### Gallium-doped crystals: distance to the site's neighbours, substitution energy and gap between filled and empty levels

Below you'll find 10 gallium-doped crystals with their distance to the site's neighbours, substitution energy and gap between filled and empty levels. These are calculated values. The method was r2SCAN+rVV10, run in the unnamed code.

```
crystal    crystal structure                      defect  mean distance to neighbours (Å)  substitution energy (eV)  gap between filled and empty levels (eV)
GeSb2Te3S                R3m  Ga-doped, cell of 28 atoms                             2.76                      -0.2                                       0.0
InAs                wurtzite  Ga-doped, cell of 36 atoms                             2.48                       0.0                                       0.2
NaCdSb                  Pnma  Ga-doped, cell of 24 atoms                             2.82                       0.6                                       0.0
InSe                     R3m  Ga-doped, cell of 28 atoms                             2.62                       3.3                                       0.0
SnSb2Te4                R-3m  Ga-doped, cell of 28 atoms                             3.04                       0.3                                       0.0
Al2PbO4                 Ama2  Ga-doped, cell of 42 atoms                             1.83                       3.1                                       4.3
AgBC4N4                P-43m  Ga-doped, cell of 40 atoms                             1.94                       1.2                                       4.4
Ge3SnSe3S                 Pm  Ga-doped, cell of 32 atoms                             2.46                       0.1                                       0.4
HfSiC2                  P3m1  Ga-doped, cell of 72 atoms                             2.11                       1.8                                       0.0
Al8SbAs7                  C2  Ga-doped, cell of 32 atoms                             2.49                       0.3                                       1.6
```

Crystals with a larger distance to the site's neighbours mostly have a smaller gap between filled and empty levels. It is a tendency, not a strict rule. Against this, Ga-doped Al8SbAs7 has a larger distance to the site's neighbours than Ga-doped HfSiC2 (2.49 Å against 2.11 Å). Its gap between filled and empty levels, 1.6 eV, is larger than that of Ga-doped HfSiC2, 0.0 eV.

The defect energies refer to exchange of atoms with the pure elements. The defects themselves are neutral.